Table of maximum gap near the Fermi level and maximum atomic spin moment for point defects in crystals that contain oxygen

In this experiment 9 point defects in crystals that contain oxygen were calculated with optB88-vdW in SIESTA, and their maximum gap near the Fermi level and maximum atomic spin moment are set out below. The structures used here come from an earlier relaxation carried out with PBEsol.

```json
[
  {"crystal": "BiFeO3", "crystal structure": "R3c", "defect": "Ni-doped, cell of 30 atoms", "max. gap near the Fermi level (eV)": 0.3, "max. spin moment of an atom (μB)": 3.568},
  {"crystal": "SiO2", "crystal structure": "P1", "defect": "F-doped, cell of 24 atoms", "max. gap near the Fermi level (eV)": 2.7, "max. spin moment of an atom (μB)": 0.655},
  {"crystal": "La3YO6", "crystal structure": "Pm", "defect": "16.7% F", "max. gap near the Fermi level (eV)": 3.4, "max. spin moment of an atom (μB)": 0.416},
  {"crystal": "BaO2", "crystal structure": "I4/mmm", "defect": "H interstitial, cell of 25 atoms", "max. gap near the Fermi level (eV)": 2.3, "max. spin moment of an atom (μB)": 0.111},
  {"crystal": "MgO", "crystal structure": "wurtzite", "defect": "Mg vacancy, cell of 47 atoms", "max. gap near the Fermi level (eV)": 3.3, "max. spin moment of an atom (μB)": 0.431},
  {"crystal": "ScAlIn2O6", "crystal structure": "R3", "defect": "In vacancy (site 1 of 2), cell of 39 atoms", "max. gap near the Fermi level (eV)": 2.3, "max. spin moment of an atom (μB)": 0.523},
  {"crystal": "KBrO4", "crystal structure": "I4_1/a", "defect": "Ba-doped, cell of 24 atoms", "max. gap near the Fermi level (eV)": 1.8, "max. spin moment of an atom (μB)": 0.350},
  {"crystal": "ZnSnBi2O6", "crystal structure": "R3", "defect": "Ti-doped, cell of 40 atoms", "max. gap near the Fermi level (eV)": 2.5, "max. spin moment of an atom (μB)": 0.755},
  {"crystal": "AlIn3O6", "crystal structure": "R3", "defect": "In vacancy (site 2 of 3), cell of 39 atoms", "max. gap near the Fermi level (eV)": 1.5, "max. spin moment of an atom (μB)": 0.503}
]
```

Whether the maximum gap near the Fermi level is high or low tells little about the maximum atomic spin moment of these crystals. Of the crystals in the table, Ni-doped BiFeO3 has the largest maximum atomic spin moment, at 3.568 μB, and the H interstitial in BaO2 the smallest, at 0.111 μB.